Antimony-doped crystals: calculated distance to the site's neighbours and change in volume per atom

For 8 antimony-doped crystals, the table reports the distance to the site's neighbours and change in volume per atom. All entries come from MACE-MPA-0+D3(BJ) calculations that we run in MACE.

```
crystal,crystal structure,defect,mean distance to neighbours (Å),change in volume (%)
BaZrO3,cubic perovskite,"Sb-doped, cell of 35 atoms",2.030,-1.20
Bi4Te3Se3,Cm,"Sb-doped, cell of 30 atoms",3.014,-0.55
ZrHf3Se8,P2/m,"Sb-doped, cell of 24 atoms",2.950,-0.47
BaSnO3,cubic perovskite,"Sb-doped, cell of 40 atoms",2.021,-0.08
MoSe2,P6_3/mmc,"Sb-doped, cell of 24 atoms",2.741,0.18
ZnGeO3,R-3,"Sb-doped, cell of 40 atoms",2.006,2.17
Si3Ge3N8,Cc,"Sb-doped, cell of 28 atoms",1.978,2.52
SiGeO4,P2_1/c,"Sb-doped, cell of 36 atoms",1.976,4.81
```

With 3.014 Å, Sb-doped Bi4Te3Se3 reaches the largest distance to the site's neighbours of the set. Sb-doped SiGeO4 marks the other end with 1.976 Å. A larger change in volume per atom mostly goes with a smaller distance to the site's neighbours in this set. One exception is Sb-doped ZrHf3Se8: its change in volume per atom is larger than that of Sb-doped BaZrO3 (−0.47 % against −1.20 %), yet its distance to the site's neighbours is larger (2.950 Å against 2.030 Å). We split the table into the 3 crystals that contain selenium and the others. Their mean distance to the site's neighbours is 2.902 Å and 2.002 Å, respectively.